Band gaps in crystals of space group P2_1/c

The following table contains the band gaps of 12 crystals of space group P2_1/c. None of the values are measured. They were obtained from calculations with HSE06 in the unnamed plane-wave code. Structural relaxation was done separately, with PBEsol, before the properties were calculated. Unlike the other columns, the mean atomic mass is not calculated but is fixed by the chemical formula.

\begin{tabular}{lrr}
\hline
crystal & mean atomic mass (u) & band gap (eV) \\
\hline
SiO2 & 20.0 & 7.57 \\
ZrHfO4 & 55.6 & 5.41 \\
GeO2 & 34.9 & 5.02 \\
LiNbO3 & 29.6 & 4.89 \\
ZrGeO4 & 38.0 & 4.31 \\
ZrSiO4 & 30.6 & 4.28 \\
HfTiO4 & 48.4 & 3.77 \\
ZrTiO4 & 33.8 & 3.75 \\
TiSnPb2O6 & 67.7 & 2.68 \\
OsAsS & 99.1 & 1.94 \\
RuAsS & 69.4 & 1.68 \\
HfVSe4 & 90.9 & 0.00 \\
\hline
\end{tabular}

As a rule, though not without exceptions, the crystals whose band gap is larger are those whose mean atomic mass is lower. The comparison of ZrHfO4 with ZrSiO4 runs against this pattern. Although ZrHfO4 has a larger band gap (5.41 eV versus 4.28 eV), its mean atomic mass of 55.6 u is higher than that of ZrSiO4 (30.6 u). Averaged over the 9 crystals that contain oxygen, the band gap is 4.63 eV. For the remaining crystals the mean is 1.21 eV. The values of band gap span the interval between HfVSe4, at 0.00 eV, and SiO2, at 7.57 eV.